Mean nearest-neighbour distance, Poisson's ratio, transverse speed of sound and shear modulus of crystals that contain sulfur

Below are the mean nearest-neighbour distance, Poisson's ratio, transverse speed of sound and shear modulus of 7 crystals that contain sulfur. The calculations used r2SCAN as implemented in VASP 6.6.1.

| crystal | structure | mean nearest-neighbour distance (Å) | Poisson's ratio | transverse speed of sound (km/s) | shear modulus (GPa) |
|---|---|---|---|---|---|
| WSO2 | P4/mmm | 2.01 | 0.276 | 4.022 | 97.69 |
| Hf2SN2 | P-3m1 | 2.25 | 0.288 | 3.030 | 90.07 |
| CdSO4 | Cmcm | 1.61 | 0.298 | 2.600 | 29.65 |
| BeAg2SnS4 | I-42m | 2.28 | 0.351 | 2.183 | 22.10 |
| Cd4SeS3 | Amm2 | 2.56 | 0.371 | 1.832 | 16.55 |
| Pt4SeS3 | Pm-3m | 2.54 | 0.385 | 1.817 | 39.91 |
| Cd2HgS3 | P3m1 | 2.55 | 0.375 | 1.705 | 16.32 |

The mean nearest-neighbour distance and the transverse speed of sound tend to move in opposite directions: a larger mean nearest-neighbour distance usually comes with a lower transverse speed of sound. WSO2 and CdSO4 go against this tendency. WSO2 has the larger mean nearest-neighbour distance (2.01 Å against 1.61 Å), yet its transverse speed of sound is higher: 4.022 km/s against 2.600 km/s. The mean nearest-neighbour distance is largest for Cd4SeS3, at 2.56 Å, and smallest for CdSO4, at 1.61 Å.